Films that contain silicon: ionisation energy, electron affinity and band gap

For 9 films that contain silicon, the table gives the ionisation energy, electron affinity and band gap as obtained from PBE calculations carried out with CP2K. The atomic positions and cell shapes had already been relaxed with LDA before the present calculations.

\begin{tabular}{lrrrrr}
\hline
crystal & crystal structure & film & ionisation energy (eV) & electron affinity (eV) & band gap (eV) \\
\hline
MgSiO3(10-11) & R-3 & 3.9 Å & 5.18 & 2.3 & 2.9 \\
Mg4SiGe(101) & P4/mmm & 7.2 Å & 3.35 & 2.7 & 0.6 \\
ZrSiO4(110) & I4\_1/amd & 7.0 Å & 7.78 & 3.5 & 4.3 \\
Si2GeSn(100) & Pmma & 6.0 Å, H-capped & 4.52 & 3.7 & 0.8 \\
Si2GeC(11-20) & P3m1 & 3.4 Å & 4.82 & 4.2 & 0.6 \\
SiO2(001) & P4\_12\_12 & 6.9 Å & 7.91 & 4.2 & 3.7 \\
Si3Ge2C(100) & I-4m2 & 3.6 Å & 4.45 & 4.3 & 0.2 \\
Si2GeN4(010) & P2\_1/m & 4.4 Å & 5.94 & 5.2 & 0.7 \\
TiSiO4(010) & Cmmm & 12.5 Å & 7.72 & 6.7 & 1.1 \\
\hline
\end{tabular}

The highest ionisation energy in the table belongs to SiO2(001) (7.91 eV), the lowest to Mg4SiGe(101) (3.35 eV). There is a general tendency in the table for the ionisation energy to be higher when the band gap is larger. MgSiO3(10-11) and Si2GeN4(010) go against this trend. MgSiO3(10-11) has the larger band gap of the two (2.9 eV against 0.7 eV), yet its ionisation energy, 5.18 eV, is lower than that of Si2GeN4(010), 5.94 eV. If we separate the 5 crystals that contain germanium from the others, their mean ionisation energy is 4.62 eV against 7.15 eV.